**Results for crystals of space group F222 that contain silicon: formation energy, lattice parameter b, volume per atom and density**

This table gives calculated values of the formation energy, lattice parameter b, volume per atom and density for 10 crystals of space group F222 that contain silicon. All calculations were carried out with MACE-MPA-0 in MACE.

| crystal | formation energy (eV/atom) | b (Å) | volume per atom (Å³) | density (g/cm³) |
|---|---|---|---|---|
| TaSiGe | −0.32 | 8.97 | 15.351 | 10.16 |
| ZrSiGe | −0.52 | 8.70 | 17.120 | 6.21 |
| TiSiGe | −0.46 | 8.40 | 15.053 | 5.46 |
| ZrTiSi4 | −0.51 | 8.40 | 15.254 | 4.56 |
| HfNiSi2Ge2 | −0.14 | 8.37 | 15.476 | 7.84 |
| HfMoSi4 | −0.40 | 8.33 | 14.879 | 7.19 |
| TiVSi2Ge2 | −0.38 | 8.30 | 14.327 | 5.80 |
| TiTaSi4 | −0.51 | 8.25 | 14.364 | 6.57 |
| TiMoSi4 | −0.52 | 8.16 | 13.728 | 5.16 |
| VSiGe | −0.29 | 8.13 | 13.572 | 6.19 |

If the crystals are compared in pairs, the one with the larger lattice parameter b usually also has the larger volume per atom. TiSiGe and HfNiSi2Ge2 go against this tendency. The lattice parameter b is larger for TiSiGe (8.40 Å) than for HfNiSi2Ge2 (8.37 Å), whereas the volume per atom of TiSiGe, 15.053 Å³, is smaller than that of HfNiSi2Ge2, 15.476 Å³.